VASP calculations with optB88-vdW give the band gaps listed here for 11 crystals that contain chlorine. Structures had been relaxed with PBE+D3(BJ) before these calculations. Mean atomic masses come from the formulas, not from the calculations.

```
crystal    structure  band gap (eV)  mean atomic mass (u)
BaCl2       fluorite           5.36                  69.4
BaCl2          P-62m           4.51                  69.4
LiBiCl4         C2/m           2.80                  59.6
TaSbCl8         Cmmm           1.09                  58.6
NbSbCl8         Cmmm           0.79                  49.8
CuBiCl4         C2/m           0.67                  69.1
ScCuCl4         P2/m           0.52                  41.7
VSbCl8          Cmmm           0.00                  45.6
WPCl           P-6m2           0.00                  83.4
Cd2PCl          P3m1           0.00                  72.8
TaWAs2Cl2      P-6m2           0.00                  97.6
```

Replacing one element by the next in its group raises the band gap at each step: VSbCl8 0.00 eV, NbSbCl8 0.79 eV, TaSbCl8 1.09 eV. Here the mean atomic mass says little about the band gap.